Calculations with PBE, performed in Quantum ESPRESSO 7.5, provide the outward shift of the neighbours and maximum shift of a host atom of 12 point defects in crystals that contain silicon, which are shown in the table.

```
crystal    crystal structure                                                                                      defect  mean outward shift of neighbours (Å)  max. shift of a host atom (Å)
Si5Ge2                   R3m                                          Ge-on-Si antisite (site 2 of 10), cell of 42 atoms                                  0.04                           0.04
Si3Ge5Sn2                 Cm                                           Ge-on-Si antisite (site 2 of 3), cell of 30 atoms                                  0.05                           0.05
Si5P6O25                 R-3                                                   O vacancy (site 3 of 5), cell of 35 atoms                                 −0.38                           0.38
Al2Si              CdI2 type                                                         Al-on-Si antisite, cell of 27 atoms                                 −0.01                           0.06
SiSn                    Imm2                                                                Si vacancy, cell of 31 atoms                                 −0.28                           0.36
SiGe                    Pmma                                                                Si vacancy, cell of 31 atoms                                 −0.18                           0.29
SiC                   P6_3mc  C-on-Si antisite (site 1 of 2), +4.5% biaxial strain in the (0001) plane, cell of 32 atoms                                 −0.18                           0.21
Si2GeSn                 P3m1                                                                Sn vacancy, cell of 35 atoms                                 −0.79                           2.56
LaFeSi                P4/nmm                                                                Fe vacancy, cell of 23 atoms                                 −0.10                           0.13
Si2GeSn3                P3m1                                                                Ge vacancy, cell of 23 atoms                                 −0.45                           0.77
Si2Ge3C3                P3m1                                           Ge-on-Si antisite (site 1 of 2), cell of 32 atoms                                  0.05                           0.06
Si3N4                 P6_3/m                                                   N vacancy (site 1 of 2), cell of 27 atoms                                 −0.08                           0.08
```

A larger outward shift of the neighbours usually goes together with a smaller maximum shift of a host atom in this table. The comparison of the Ge-on-Si antisite in Si2Ge3C3 with the Ge-on-Si antisite in Si5Ge2 runs against this pattern. Although the Ge-on-Si antisite in Si2Ge3C3 has a larger outward shift of the neighbours (0.05 Å versus 0.04 Å), its maximum shift of a host atom of 0.06 Å is larger than that of the Ge-on-Si antisite in Si5Ge2 (0.04 Å).